Calculated quantities: density, net spin moment per atom, volume per atom and degree of spin polarisation near the Fermi level. Set: 10 crystals that contain cobalt. Method: RPBE. Program: VASP 6.6.1.

```
crystal,density (g/cm³),net moment per atom (μB),volume per atom (Å³),degree of spin polarisation (%)
CoW2Si (F-43m),13.33,0.23,14.2,63.20
CoRe2Si (F-43m),14.05,0.48,13.6,16.42
Co2Ni2Pt3Ru (P4mm),14.29,0.53,13.4,39.32
Fe2Co3Pd3 (P-4m2),9.46,1.51,13.3,62.61
CoRh (P4/mmm),10.42,0.94,12.9,31.07
AlCo (P4/nmm),5.56,0.54,12.8,36.10
Co2SiGe (Pmn2_1),7.16,0.19,12.7,21.59
CoSi (Pnma),6.10,0.13,11.8,16.35
Fe2Co3Ni3 (P-4m2),8.46,1.52,11.4,60.30
CoSi (CsCl type),6.57,0.33,11.0,58.59
```

Crystals with a higher density mostly have a larger volume per atom as well. The tendency does not hold for Fe2Co3Ni3 compared with AlCo. Although the density of Fe2Co3Ni3 is higher (8.46 g/cm³ against 5.56 g/cm³), its volume per atom, 11.4 Å³, is smaller than the 12.8 Å³ of AlCo. Mean atomic mass (u) divided by volume per atom (Å³), times 1.6605, gives the density in g/cm³. Of all entries, Co2Ni2Pt3Ru has the highest density, 14.29 g/cm³, and AlCo the lowest, 5.56 g/cm³.